# Calculated Debye temperature and mean nearest-neighbour distance of crystals of three elements

We calculated the Debye temperature and mean nearest-neighbour distance of 13 crystals of three elements with SevenNet-0+D3(BJ). The calculations used SevenNet 0.13.0. The table gives the results.

| crystal | structure | elastic Debye temperature (K) | mean nearest-neighbour distance (Å) |
|---|---|---|---|
| CsSnI3 | cubic perovskite | 118.5 | 3.334 |
| Rb2K3Cl5 | C2/m | 210.4 | 3.272 |
| ZnIn2Se4 | Ama2 | 182.7 | 2.539 |
| Al3SbAs2 | P3m1 | 273.1 | 2.490 |
| LaNdO3 | P3m1 | 300.6 | 2.403 |
| In2CdO4 | spinel | 331.0 | 2.206 |
| Rb2NiO2 | I4/mmm | 201.7 | 2.174 |
| Zn3CdO4 | Cm | 323.2 | 2.013 |
| CdAl2O4 | spinel | 497.4 | 1.972 |
| ScAlO3 | R3c | 760.1 | 1.914 |
| SnSiO4 | Pmmm | 671.3 | 1.878 |
| SnSiO4 | F-43m | 358.2 | 1.667 |
| SiCO4 | F-43m | 784.3 | 1.414 |

For Debye temperature, SiCO4 stands at the top with 784.3 K. CsSnI3 stands at the bottom with 118.5 K. The Debye temperature largely runs against the mean nearest-neighbour distance. Crystals with a larger mean nearest-neighbour distance mostly show a lower Debye temperature. An exception is Al3SbAs2. Its mean nearest-neighbour distance of 2.490 Å is larger than the 2.174 Å of Rb2NiO2. Its Debye temperature of 273.1 K is higher than the 201.7 K of Rb2NiO2. The 3 crystals that contain silicon have a mean Debye temperature of 604.6 K. The others have a mean of 319.9 K.